Computed band gap, mean nearest-neighbour distance and surface energy across films with (11-20) faces

This table summarizes band gap, mean nearest-neighbour distance and surface energy of 6 films with (11-20) faces, as computed at the optB88-vdW level with SIESTA.

<table>
<tr><th>crystal</th><th>crystal structure</th><th>film</th><th>band gap (eV)</th><th>mean nearest-neighbour distance (Å)</th><th>surface energy (J/m²)</th></tr>
<tr><td>NaBiS2(11-20)</td><td>R-3m</td><td>4.1 Å</td><td>2.2</td><td>2.630</td><td>0.5</td></tr>
<tr><td>BaHfN2(11-20)</td><td>R3m</td><td>9.1 Å</td><td>0.4</td><td>2.144</td><td>0.9</td></tr>
<tr><td>MgPb3(11-20)</td><td>P-6m2</td><td>3.5 Å</td><td>0.0</td><td>3.205</td><td>0.6</td></tr>
<tr><td>CsSbF6(11-20)</td><td>R-3</td><td>3.8 Å</td><td>4.6</td><td>2.093</td><td>0.2</td></tr>
<tr><td>Si3C(11-20)</td><td>P3m1</td><td>5.1 Å</td><td>0.0</td><td>2.002</td><td>1.2</td></tr>
<tr><td>NiCu(11-20)</td><td>R-3m</td><td>6.2 Å</td><td>0.0</td><td>2.423</td><td>2.5</td></tr>
</table>

Crystals with a higher surface energy tend to have a smaller band gap. This does not hold for BaHfN2(11-20) and MgPb3(11-20): BaHfN2(11-20) has the higher surface energy (0.9 J/m² against 0.6 J/m²), but its band gap is larger (0.4 eV against 0.0 eV). Surface energies range from 0.2 J/m² for CsSbF6(11-20) to 2.5 J/m² for NiCu(11-20).